For this sheet I ran PBEsol calculations in GPAW on 9 films with (100) faces. The table gives the resulting work function, mean nearest-neighbour distance and surface energy.

| crystal | crystal structure | film | work function (eV) | mean nearest-neighbour distance (Å) | surface energy (J/m²) |
|---|---|---|---|---|---|
| AuBiTe4(100) | P2/m | 5.9 Å | 4.96 | 2.826 | 0.364 |
| In3AsP2(100) | I4/mmm | 7.8 Å | 4.81 | 2.649 | 0.646 |
| Al5Ga(100) | C2/m | 12.1 Å | 4.25 | 2.795 | 1.045 |
| CaMn2Ge2(100) | I4/mmm | 7.9 Å | 4.03 | 2.509 | 1.623 |
| Al2CoCu(100) | Pmn2_1 | 6.2 Å | 4.74 | 2.432 | 1.659 |
| TaGa3(100) | I4/mmm | 7.6 Å | 4.52 | 2.669 | 1.704 |
| ZrVP(100) | Pnma | 9.8 Å | 4.65 | 2.482 | 2.604 |
| CuW(100) | P4/nmm | 4.8 Å | 3.98 | 2.476 | 2.857 |
| Nb2CN(100) | Imm2 | 7.4 Å | 4.01 | 2.123 | 3.065 |

Crystals with a higher surface energy mostly have a smaller mean nearest-neighbour distance. I note an exception in TaGa3(100) and CaMn2Ge2(100): TaGa3(100) has the higher surface energy (1.704 J/m², against 1.623 J/m² for CaMn2Ge2(100)), while its mean nearest-neighbour distance of 2.669 Å is larger than the 2.509 Å of CaMn2Ge2(100). Among these crystals, the mean nearest-neighbour distance of AuBiTe4(100) is largest, at 2.826 Å, while that of Nb2CN(100) is smallest, at 2.123 Å.